Computed elastic constant C12, shear modulus and elastic constant C13 for a set of crystals that contain hafnium

This step of the workflow collects the elastic constant C12, shear modulus and elastic constant C13 of 8 crystals that contain hafnium, each calculated with PET-OMat-S using UPET.

| crystal | structure | C12 (GPa) | shear modulus (GPa) | C13 (GPa) |
|---|---|---|---|---|
| Hf4AlGeC2 | P-6m2 | 85.54 | 97.12 | 77 |
| HfCo2Si | P4/mmm | 136.95 | 65.50 | 151 |
| HfNbN2 | P-6 | 176.68 | 144.12 | 139 |
| HfNbAl3C4 | P-6m2 | 127.35 | 140.91 | 101 |
| HfNiSi4 | R-3m | 106.40 | 64.39 | 71 |
| Hf4Tl3 | P6/mmm | 69.91 | 58.52 | 50 |
| Hf2Ti2CrC5 | R-3m | 140.32 | 151.62 | 132 |
| HfTi2C2N | P-3m1 | 134.49 | 169.81 | 134 |

In this table, a higher elastic constant C13 mostly goes along with a higher elastic constant C12. One exception is Hf4AlGeC2 compared with HfNiSi4: its elastic constant C13 is higher, 77 GPa against 71 GPa, but its elastic constant C12 of 85.54 GPa is lower than the 106.40 GPa of HfNiSi4. The highest elastic constant C13 in the table belongs to HfCo2Si (151 GPa), and the lowest to Hf4Tl3 (50 GPa).